The table lists density of states near the Fermi level, change in volume per atom and distance to the site's neighbours for 13 chromium-doped crystals, calculated at the HSE06 level with the unnamed plane-wave code.

| crystal | crystal structure | defect | DOS within 0.4 eV of the Fermi level (states/eV per atom) | change in volume (%) | mean distance to neighbours (Å) |
|---|---|---|---|---|---|
| W2B | I4/mcm | Cr-doped, cell of 24 atoms | 0.4 | −1.40 | 2.7122 |
| Ta | bcc | Cr-doped, cell of 32 atoms | 1.0 | −1.13 | 2.7285 |
| W2C | P-31m | Cr-doped, cell of 27 atoms | 0.4 | −1.12 | 1.9937 |
| Ir | fcc | Cr-doped, cell of 27 atoms | 0.6 | −0.74 | 2.6465 |
| Ti2MoSi2 | P4/mbm | Cr-doped, cell of 30 atoms | 0.3 | −0.74 | 2.5049 |
| NbC | rock salt | Cr-doped, cell of 32 atoms | 0.3 | −0.72 | 2.1846 |
| Nb4WMo3 | P4/mmm | Cr-doped, cell of 32 atoms | 0.6 | −0.67 | 2.7396 |
| VB2 | P6/mmm | Cr-doped, cell of 24 atoms | 0.3 | −0.59 | 2.2662 |
| VO2 | Pnma | Cr-doped, cell of 24 atoms | 0.0 | −0.52 | 1.9667 |
| AlRu | CsCl type | Cr-doped, cell of 32 atoms | 0.5 | −0.39 | 2.5239 |
| Nb4Al3 | P6/mmm | Cr-doped, cell of 28 atoms | 0.5 | −0.26 | 3.0484 |
| TiN | rock salt | Cr-doped, cell of 32 atoms | 0.3 | −0.19 | 2.0806 |
| MnPd | CsCl type | Cr-doped, cell of 32 atoms | 0.4 | 0.01 | 2.7498 |

Where the distance to the site's neighbours is larger, the density of states near the Fermi level is mostly higher too. The tendency does not hold for Cr-doped MnPd and Cr-doped Ir. With a larger distance to the site's neighbours (2.7498 Å against 2.6465 Å), Cr-doped MnPd still has a lower density of states near the Fermi level (0.4 states/eV per atom against 0.6 states/eV per atom).